Defect formation energy, outward shift of the neighbours and maximum shift of a host atom of point defects in crystals that contain lithium

The calculations cover 17 point defects in crystals that contain lithium. They were run with MACE-MPA-0 in MACE 0.3.16. The table collects the resulting defect formation energy, outward shift of the neighbours and maximum shift of a host atom.

```
crystal     crystal structure                                                      defect  defect formation energy (eV)  mean outward shift of neighbours (Å)  max. shift of a host atom (Å)
LiMgPtSn                F-43m                         Mg-on-Sn antisite, cell of 32 atoms                           0.1                                -0.024                            0.0
Li6SbAs                  R-3m  Li vacancy (next to 1 As, 4 Li and 3 Sb), cell of 31 atoms                           0.6                                -0.322                            0.8
Li2CdGe               Heusler                                Ge vacancy, cell of 31 atoms                           0.9                                -0.013                            0.1
Li3Pb                   Fm-3m                                Pb vacancy, cell of 31 atoms                           1.2                                 0.015                            0.2
Li16Nb2N8O                R-3    Li vacancy (next to 5 Li, 3 N and 1 O), cell of 26 atoms                           1.3                                -0.117                            0.5
Li5PCl2                  P2/m                  Li vacancy (site 1 of 5), cell of 31 atoms                           1.6                                -0.094                            0.4
NaLiPt4                 F-43m                                Na vacancy, cell of 23 atoms                           2.0                                -0.147                            0.6
Li2ICl                   R-3m                                 I vacancy, cell of 27 atoms                           2.1                                 0.292                            0.3
LiAgCl2                  P3m1        Cl vacancy (next to 3 Ag and 1 Li), cell of 35 atoms                           2.2                                -0.419                            0.8
Sr2LiCoN2            P4_2/mnm                                 N vacancy, cell of 23 atoms                           2.5                                 0.059                            0.1
LiAuO                    Cmme                                Li vacancy, cell of 23 atoms                           2.6                                 0.074                            0.5
Li2SnN2                 P-3m1                                Sn vacancy, cell of 44 atoms                           3.3                                 0.161                            0.5
LiHO                        –                         Li vacancy, sheet, cell of 23 atoms                           4.2                                 0.136                            0.7
Li3N                 P6_3/mmc                          Li-on-N antisite, cell of 24 atoms                           4.9                                 0.171                            0.2
Li3Ti8O16               P-4m2                   O vacancy (site 2 of 4), cell of 26 atoms                           5.4                                 0.197                            0.2
Li2TiSiO5              P4/nmm                         Li-on-Ti antisite, cell of 36 atoms                           9.5                                 0.331                            0.3
Li2TaNbO6                  R3                                Nb vacancy, cell of 39 atoms                          13.9                                 0.490                            0.9
```

A larger outward shift of the neighbours usually means a higher defect formation energy in this table. The link is a tendency, not an exact one. One exception is the Ge vacancy in Li2CdGe against the Cl vacancy in LiAgCl2. The Ge vacancy in Li2CdGe has the larger outward shift of the neighbours (-0.013 Å against -0.419 Å). Yet its defect formation energy is lower: 0.9 eV against 2.2 eV. The 6 crystals that contain oxygen have a mean outward shift of the neighbours of 0.185 Å. The others have a mean of -0.029 Å.